### Band gap and density across crystals that contain oxygen

Here are 10 crystals that contain oxygen. Their band gap and density were calculated with PBEsol in VASP 6.6.1.

```
crystal             band gap (eV)  density (g/cm³)
Zr2GeSnO8 (Cmm2)             2.49              5.9
La2TeO2 (I4/mmm)             2.02              6.7
K3Ba2NaSn2O8 (P1)            1.56              4.8
SrTaNO2 (Pmc2_1)             1.09              8.0
Rb2BiAsO6 (Fm-3m)            0.00              6.7
MgCo3O4 (P3m1)               0.00              4.9
TiNbSn2O6 (P4/mmm)           0.00              6.3
V2SO2 (I4_1md)               0.00              3.9
Ge2O (CdI2 type)             0.00              6.3
Zr2AuSbO6 (P4/mmm)           0.00              7.4
```

The density ranges from 3.9 g/cm³ for V2SO2 to 8.0 g/cm³ for SrTaNO2. Sorting by the density does not sort the band gap in any clear way.